### Point defects in crystals that contain nitrogen: maximum atomic spin moment and maximum gap near the Fermi level

The following table covers 6 point defects in crystals that contain nitrogen and gives their maximum atomic spin moment and maximum gap near the Fermi level as calculated with r2SCAN in VASP 6.6.1. The structures are relaxed with PBEsol first and then used as they are.

| crystal | crystal structure | defect | max. spin moment of an atom (μB) | max. gap near the Fermi level (eV) |
|---|---|---|---|---|
| Li3N | P6/mmm | N vacancy, cell of 31 atoms | 0.041 | 0.32 |
| AlN | wurtzite | N vacancy, cell of 35 atoms | 0.044 | 2.95 |
| Ge3N4 | I-43d | Ga-doped, cell of 28 atoms | 0.074 | 2.27 |
| Si3N4 | P6_3/m | N vacancy (site 1 of 2), cell of 27 atoms | 0.111 | 2.46 |
| GaAlN2 | P3m1 | Al vacancy (site 2 of 2), cell of 31 atoms | 0.538 | 1.22 |
| SiGe5N8 | Cc | Ge vacancy (site 3 of 5), cell of 27 atoms | 0.706 | 1.79 |

At 2.95 eV, the maximum gap near the Fermi level of the N vacancy in AlN is the largest in the set. The N vacancy in Li3N has the smallest, 0.32 eV. The table shows no clear relation between the maximum gap near the Fermi level and the maximum atomic spin moment.